# Crystals of space group C2/m: band gaps

Calculated with PBE in GPAW: band gaps of 14 crystals of space group C2/m. Structures come from an earlier relaxation with PBE+D3(BJ). Unlike the other columns, the mean atomic mass needs no calculation. The formula fixes it.

\begin{tabular}{lrr}
\hline
crystal & mean atomic mass (u) & band gap (eV) \\
\hline
Bi4Te3S3 & 131.49 & 0.000 \\
VSn2Se4S2 & 74.26 & 0.000 \\
HfSnS4 & 70.91 & 0.000 \\
YCI & 75.94 & 0.000 \\
P2S3 & 31.63 & 0.000 \\
WMoTe4 & 131.70 & 0.657 \\
GaCuCl4 & 45.84 & 0.707 \\
W2TeSe3 & 122.03 & 0.730 \\
WMoSe4 & 99.28 & 0.795 \\
GaAuCl4 & 68.08 & 0.980 \\
Bi2S3 & 102.83 & 1.088 \\
InAgCl4 & 60.75 & 1.775 \\
GaAgCl4 & 53.23 & 1.882 \\
AlAgCl4 & 46.11 & 2.935 \\
\hline
\end{tabular}

Only one element changes in the series GaCuCl4 0.707 eV, GaAgCl4 1.882 eV, GaAuCl4 0.980 eV. The band gap does not move in one direction down the group. No clear link between band gap and mean atomic mass appears here.